Germanium vacancies in crystals that contain tin: outward shift of the neighbours, maximum shift of a host atom and density of states near the Fermi level

Below are 10 germanium vacancies in crystals that contain tin. Their outward shift of the neighbours, maximum shift of a host atom and density of states near the Fermi level were calculated with LDA. The program was CP2K 2026.2.

| crystal | crystal structure | defect | mean outward shift of neighbours (Å) | max. shift of a host atom (Å) | DOS within 0.4 eV of the Fermi level (states/eV per atom) |
|---|---|---|---|---|---|
| Si4Ge3Sn | P3m1 | Ge vacancy (next to 4 Si), cell of 31 atoms | -0.1 | 0.352 | 0.18 |
| Si2GeSnC2 | Cm | Ge vacancy, cell of 35 atoms | -0.2 | 0.420 | 0.12 |
| SiGeSn | P3m1 | Ge vacancy (next to 4 Sn), cell of 23 atoms | -0.3 | 0.449 | 0.27 |
| Si3Ge4Sn | P3m1 | Ge vacancy (next to 1 Ge and 3 Sn), cell of 31 atoms | -0.4 | 0.373 | 0.19 |
| Ge3Sn | P-4m2 | Ge vacancy (next to 2 Ge and 2 Sn), cell of 31 atoms | -0.4 | 0.517 | 0.22 |
| Si5Ge3SnC3 | Cm | Ge vacancy (site 2 of 3), cell of 23 atoms | -0.5 | 1.790 | 0.22 |
| Ge9Sn | R3m | Ge vacancy (site 2 of 9), cell of 29 atoms | -0.5 | 2.042 | 0.22 |
| GeSn3 | P2/m | Ge vacancy, cell of 31 atoms | -0.5 | 2.116 | 0.21 |
| SiGe5Sn2 | R3m | Ge vacancy (site 1 of 5), cell of 31 atoms | -0.5 | 1.980 | 0.22 |
| Si4Ge5Sn | R3m | Ge vacancy (site 4 of 5), cell of 29 atoms | -0.6 | 2.076 | 0.19 |

The Ge vacancy in GeSn3 has the largest maximum shift of a host atom, with 2.116 Å. The Ge vacancy in Si4Ge3Sn has the smallest, with 0.352 Å. The outward shift of the neighbours and the maximum shift of a host atom tend to move in opposite directions. There may be exceptions. Compare the Ge vacancy in SiGeSn with the Ge vacancy in Si3Ge4Sn. The Ge vacancy in SiGeSn has an outward shift of the neighbours of -0.3 Å, the Ge vacancy in Si3Ge4Sn one of -0.4 Å. Still, the Ge vacancy in SiGeSn has a larger maximum shift of a host atom, with 0.449 Å against 0.373 Å.